## Computed defect formation energy, outward shift of the neighbours and gap between filled and empty levels, oxygen vacancies

This data set lists the defect formation energy, outward shift of the neighbours and gap between filled and empty levels of 12 oxygen vacancies. All values were calculated with PBEsol in the unnamed plane-wave code.

```json
[
  {"crystal": "Mn2O3", "crystal structure": "Ia-3", "defect": "O vacancy, cell of 39 atoms", "defect formation energy (eV)": 3.6, "mean outward shift of neighbours (Å)": -0.03, "gap between filled and empty levels (eV)": 0.000},
  {"crystal": "SrTiO3", "crystal structure": "Amm2", "defect": "O vacancy (site 1 of 2), cell of 39 atoms", "defect formation energy (eV)": 5.3, "mean outward shift of neighbours (Å)": 0.09, "gap between filled and empty levels (eV)": 0.000},
  {"crystal": "LiGaMo2O8", "crystal structure": "P-1", "defect": "O vacancy (site 4 of 8), cell of 23 atoms", "defect formation energy (eV)": 4.4, "mean outward shift of neighbours (Å)": -0.15, "gap between filled and empty levels (eV)": 1.788},
  {"crystal": "In2SiGeO7", "crystal structure": "Cm", "defect": "O vacancy (site 2 of 5), cell of 32 atoms", "defect formation energy (eV)": 3.4, "mean outward shift of neighbours (Å)": -0.17, "gap between filled and empty levels (eV)": 2.183},
  {"crystal": "Sc3Zn2InO8", "crystal structure": "Cm", "defect": "O vacancy (site 5 of 8), cell of 27 atoms", "defect formation energy (eV)": 4.2, "mean outward shift of neighbours (Å)": -0.07, "gap between filled and empty levels (eV)": 1.503},
  {"crystal": "ZrO2", "crystal structure": "P4_2/nmc", "defect": "O vacancy, cell of 23 atoms", "defect formation energy (eV)": 5.9, "mean outward shift of neighbours (Å)": -0.04, "gap between filled and empty levels (eV)": 0.988},
  {"crystal": "Nb2O5", "crystal structure": "–", "defect": "O vacancy (site 1 of 5), sheet, cell of 27 atoms", "defect formation energy (eV)": 5.7, "mean outward shift of neighbours (Å)": -0.02, "gap between filled and empty levels (eV)": 0.292},
  {"crystal": "Ge2SnO6", "crystal structure": "C2", "defect": "O vacancy (site 3 of 3), cell of 35 atoms", "defect formation energy (eV)": 3.2, "mean outward shift of neighbours (Å)": -0.24, "gap between filled and empty levels (eV)": 2.452},
  {"crystal": "ScZn3GaO6", "crystal structure": "R3m", "defect": "O vacancy (site 1 of 6), cell of 32 atoms", "defect formation energy (eV)": 4.1, "mean outward shift of neighbours (Å)": -0.13, "gap between filled and empty levels (eV)": 1.939},
  {"crystal": "Ti2AlCuO6", "crystal structure": "R3", "defect": "O vacancy (site 1 of 2), cell of 39 atoms", "defect formation energy (eV)": 5.0, "mean outward shift of neighbours (Å)": -0.18, "gap between filled and empty levels (eV)": 0.875},
  {"crystal": "SnO2", "crystal structure": "P4_2/mnm", "defect": "O vacancy, cell of 23 atoms", "defect formation energy (eV)": 1.5, "mean outward shift of neighbours (Å)": -0.06, "gap between filled and empty levels (eV)": 1.069},
  {"crystal": "TaAlO4", "crystal structure": "Pbcn", "defect": "O vacancy (next to 1 Al and 2 Ta), cell of 47 atoms", "defect formation energy (eV)": 6.6, "mean outward shift of neighbours (Å)": -0.01, "gap between filled and empty levels (eV)": 0.518}
]
```

There is a broad tendency for a larger gap between filled and empty levels to go with a smaller outward shift of the neighbours. The trend does not hold for the O vacancy in Sc3Zn2InO8 and the O vacancy in Ti2AlCuO6. Although the O vacancy in Sc3Zn2InO8 has the larger gap between filled and empty levels of the two (1.503 eV versus 0.875 eV), its outward shift of the neighbours of -0.07 Å is larger than that of the O vacancy in Ti2AlCuO6 (-0.18 Å). The O vacancy in TaAlO4 and the O vacancy in Mn2O3 also run against the trend. At 0.518 eV, the gap between filled and empty levels of the O vacancy in TaAlO4 is larger than that of the O vacancy in Mn2O3, which is 0.000 eV. Even so, the O vacancy in TaAlO4 has the larger outward shift of the neighbours: -0.01 Å, compared with -0.03 Å for the O vacancy in Mn2O3. Only neutral defects are included. Their energies are for atoms exchanged with the pure elements.